Using LDA in VASP, the band gap, effective hole mass and effective electron mass were calculated for 8 crystals that contain scandium, and these values make up the table below. All calculations were done on structures that had previously been relaxed with r2SCAN. The column for mean atomic mass follows from the formula alone and is therefore not a calculated result.

```
crystal,structure,band gap (eV),hole mass (mₑ),mean atomic mass (u),electron mass (mₑ)
Sc2AlGaN4,I-4,2.6,2.62,30,1.809
ScTaO4,Pc,2.9,3.29,48,1.236
ScGaSiGeO7,P1,3.9,2.88,30,0.457
ScInO3,R-3,3.2,1.81,42,0.432
Y3Sc2InN6,P3m1,0.4,0.42,46,0.302
Sc4InN5,Immm,0.5,0.46,36,0.293
Y5Sc3In4N12,I-4m2,0.4,0.30,50,0.226
ScGa5N6,P3m1,2.1,0.56,40,0.208
```

The 3 crystals that contain oxygen have a mean band gap of 3.3 eV, compared with 1.2 eV for the rest. Crystals with a larger effective hole mass tend to have a larger band gap as well, although this is a general tendency and not a strict rule. Not all crystals fit this pattern, as the case of Sc2AlGaN4 and ScInO3 shows: the effective hole mass of Sc2AlGaN4 is larger (2.62 mₑ against 1.81 mₑ), while its band gap is smaller (2.6 eV against 3.2 eV).